# Band gap and effective electron mass of crystals that contain arsenic

The table lists the band gap and effective electron mass of 10 crystals that contain arsenic, calculated with GLLB-SC in GPAW. The crystal structures come from an earlier relaxation with PBEsol. The formula alone sets the mean atomic mass, so this column is not a calculated result.

| crystal | structure | mean atomic mass (u) | band gap (eV) | electron mass (mₑ) |
|---|---|---|---|---|
| LiAsO3 | R-3c | 26 | 4.987 | 0.55 |
| BaSrAsI | R3m | 107 | 2.894 | 0.46 |
| K2AuAs | Cmcm | 88 | 2.353 | 0.37 |
| Al2AsP | P3m1 | 40 | 2.937 | 0.33 |
| Al6SbAs2P3 | C2 | 44 | 1.833 | 0.30 |
| As3N5 | Imm2 | 37 | 2.167 | 0.25 |
| AlGa2As3 | I-4m2 | 65 | 1.612 | 0.08 |
| Ga3AlAs4 | I-42m | 67 | 1.532 | 0.07 |
| CdSiAs2 | I-42d | 73 | 1.320 | 0.07 |
| Ga3SbAsP | Imm2 | 73 | 0.744 | 0.06 |

The effective electron mass ranges from 0.06 mₑ for Ga3SbAsP up to 0.55 mₑ for LiAsO3. Crystals with a larger effective electron mass mostly have a larger band gap as well. BaSrAsI and Al2AsP go the other way. BaSrAsI has the larger effective electron mass, 0.46 mₑ against 0.33 mₑ, and still its band gap is smaller, 2.894 eV against 2.937 eV.